What follows is a table of density of states near the Fermi level, maximum shift of a host atom and defect formation energy for 13 carbon vacancies in crystals that contain carbon, all of it calculated with PBE in the unnamed code.

| crystal | crystal structure | defect | DOS within 0.4 eV of the Fermi level (states/eV per atom) | max. shift of a host atom (Å) | defect formation energy (eV) |
|---|---|---|---|---|---|
| Si5GeC4 | Imm2 | C vacancy (site 2 of 2), cell of 29 atoms | 0.10 | 0.46 | 3.1 |
| Nb2AlC | P6_3/mmc | C vacancy, cell of 31 atoms | 0.44 | 0.02 | 2.5 |
| Ti3WC2 | Ima2 | C vacancy (next to 4 Ti and 2 W), cell of 23 atoms | 0.70 | 0.08 | 2.3 |
| VSi3C4 | P3m1 | C vacancy (site 2 of 4), cell of 31 atoms | 0.26 | 0.32 | 2.2 |
| Ti4Mo4C5 | Cm | C vacancy (site 1 of 4), cell of 25 atoms | 0.62 | 0.07 | 2.0 |
| Hf2CN | C2/m | C vacancy, cell of 31 atoms | 0.24 | 0.10 | 1.8 |
| Hf2TiCN2 | I4/mmm | C vacancy, cell of 29 atoms | 0.31 | 0.13 | 1.4 |
| TaC | P6_3mc | C vacancy (site 3 of 3), cell of 35 atoms | 0.43 | 0.21 | 1.3 |
| Hf2Ta3Nb3C8 | Cm | C vacancy (site 5 of 8), cell of 31 atoms | 0.32 | 0.09 | 0.9 |
| Zr4WC5 | R-3m | C vacancy (site 1 of 3), cell of 29 atoms | 0.26 | 0.11 | 0.8 |
| Hf2Ti4C3N3 | C2 | C vacancy (site 2 of 3), cell of 35 atoms | 0.31 | 0.14 | 0.8 |
| Ti8C5 | R-3m | C vacancy (site 3 of 3), cell of 25 atoms | 0.60 | 0.07 | −0.1 |
| Zr2NbMoC4 | C2/m | C vacancy (next to 2 Mo, 1 Nb and 3 Zr), cell of 31 atoms | 0.35 | 0.19 | −0.1 |

Crystals with a larger maximum shift of a host atom mostly turn out to have a lower density of states near the Fermi level. The rule does not hold for the C vacancy in TaC compared with the C vacancy in Hf2CN. Its maximum shift of a host atom is larger (0.21 Å versus 0.10 Å), but its density of states near the Fermi level is higher (0.43 states/eV per atom versus 0.24 states/eV per atom). Of all the crystals in the table, the C vacancy in Ti3WC2 has the highest density of states near the Fermi level, 0.70 states/eV per atom. The lowest density of states near the Fermi level, 0.10 states/eV per atom, belongs to the C vacancy in Si5GeC4. The defects are neutral, and their energies are for atoms exchanged with the pure elements.